## Films that contain arsenic compared by electron affinity, band gap, surface energy and ionisation energy

We calculate the electron affinity, band gap, surface energy and ionisation energy of 11 films that contain arsenic. We use PBEsol and run the calculations in VASP 6.6.1. The table below shows the results.

```
crystal           crystal structure    film  electron affinity (eV)  band gap (eV)  surface energy (J/m²)  ionisation energy (eV)
Al2GaSb2As(100)                Imm2   4.2 Å                     3.8          1.439                  0.527                   5.211
Al6Sb3As2P(010)                  Cm  12.5 Å                     4.4          0.593                  0.617                   4.962
GaInAsP(010)                     Pm  18.3 Å                     4.1          0.909                  0.629                   5.014
AlInAsP(100)                 Pmn2_1   8.2 Å                     4.1          1.292                  0.728                   5.404
Si2As2O(010)                 Cmc2_1  12.6 Å                     4.5          0.514                  0.662                   5.040
Co2SbAsSe2(001)                P2_1  17.4 Å                     4.6          0.229                  1.055                   4.800
Ga5AsP4(010)                     Cm   5.8 Å                     5.0          0.259                  0.882                   5.305
AlIn4As3P2(100)                  C2   9.4 Å                     3.5          0.918                  0.825                   4.455
Ga3InSb2AsP(010)                 Cm  10.5 Å                     4.1          0.645                  0.540                   4.795
AlGa4As5(100)                   I-4   9.0 Å                     4.1          0.797                  0.985                   4.880
InAs(11-20)                wurtzite  12.9 Å                     4.3          0.702                  0.484                   4.975
```

Crystals with a larger electron affinity mostly have a smaller band gap. AlIn4As3P2(100) has an electron affinity of 3.5 eV and a band gap of 0.918 eV. Al2GaSb2As(100) has a larger electron affinity, 3.8 eV. Its band gap, 1.439 eV, is nonetheless larger. This pair goes against the trend. The mean band gap is 1.008 eV for the 5 crystals that contain aluminium and 0.543 eV for all others.